Calculated values of the surface energy and mean nearest-neighbour distance are reported here for 14 films with (010) faces. All calculations were carried out in SevenNet 0.13.0 at the SevenNet-0 level.

\begin{tabular}{lrrrr}
\hline
crystal & crystal structure & film & surface energy (J/m²) & mean nearest-neighbour distance (Å) \\
\hline
GeSn2Te2Se(010) & P2\_1/m & 4.3 Å & 0.11 & 2.80 \\
Na3Ag2F5(010) & Immm & 4.9 Å & 0.25 & 2.38 \\
ZnAsS(010) & Pnma & 3.7 Å & 0.26 & 2.29 \\
Al3Ag(010) & C2/m & 8.9 Å & 0.61 & 2.69 \\
SiGeO4(010) & P2\_1/c & 4.4 Å & 0.78 & 1.75 \\
W2Si3Ge(010) & Cmmm & 11.9 Å & 0.79 & 2.60 \\
Si2GeSnC2(010) & Cm & 3.4 Å & 0.82 & 1.94 \\
ZrTiO4(010) & Pc & 14.9 Å & 0.93 & 1.93 \\
TaWSi4(010) & Cmmm & 8.0 Å & 1.24 & 2.59 \\
NbAs2(010) & C2/m & 6.8 Å & 1.26 & 2.58 \\
HfSiO4(010) & Cmmm & 9.8 Å & 1.28 & 1.86 \\
ZrTiN2(010) & Pmmn & 6.6 Å & 1.38 & 2.15 \\
MgZnO2(010) & C2/m & 6.1 Å & 1.71 & 2.01 \\
Ta2WMo(010) & Immm & 6.9 Å & 2.80 & 2.71 \\
\hline
\end{tabular}

The values show no evident connection between the surface energy and the mean nearest-neighbour distance. The surface energy is nearly the same for NbAs2(010) (1.26 J/m²) and HfSiO4(010) (1.28 J/m²), but the mean nearest-neighbour distance differs clearly: 2.58 Å against 1.86 Å.